Calculated maximum atomic spin moment and density of states near the Fermi level for point defects in crystals that contain nickel

Here we report the maximum atomic spin moment and density of states near the Fermi level for 12 point defects in crystals that contain nickel, all calculated with PBE using the unnamed plane-wave code.

```
crystal      crystal structure                                                     defect  max. spin moment of an atom (μB)  DOS within 0.4 eV of the Fermi level (states/eV per atom)
V3Co2NiSi3                P3m1                                 Mn-doped, cell of 36 atoms                              0.26                                                      0.492
Ni3Pt               Cu3Au type                                                     25% Ag                              0.73                                                      1.456
NiPd                      R-3m                                                   5.56% Cd                              0.84                                                      1.400
CoNiGe2                 Pmc2_1            12.5% Fe, +2% biaxial strain in the (100) plane                              1.03                                                      0.467
FeNiB2                  Pmn2_1                                                   12.5% Mn                              1.03                                                      0.533
Al2NiCu                     Cm                                                     25% Fe                              1.15                                                      0.353
ZnFeNiO4                  Imma  O vacancy (next to 1 Fe, 2 Ni and 1 Zn), cell of 27 atoms                              1.52                                                      0.482
Ni2SiGe                 Pmc2_1                                                     25% Co                              1.78                                                      0.490
Fe7Co6Ni                  P2/m          Co-on-Fe antisite (site 2 of 4), cell of 28 atoms                              2.82                                                      0.815
Fe4Co3Ni                I4/mmm                 Co vacancy (site 1 of 2), cell of 31 atoms                              2.84                                                      0.898
Fe2Co2Ni3Pt               P4mm                                 Zn-doped, cell of 32 atoms                              2.94                                                      0.847
FeNi6Os                   C2/m                        Fe-on-Os antisite, cell of 32 atoms                              2.96                                                      1.215
```

Knowing the maximum atomic spin moment of a crystal here tells little about its density of states near the Fermi level. The Fe-on-Os antisite in FeNi6Os has the largest maximum atomic spin moment in the table, at 2.96 μB, and Mn-doped V3Co2NiSi3 has the smallest, at 0.26 μB.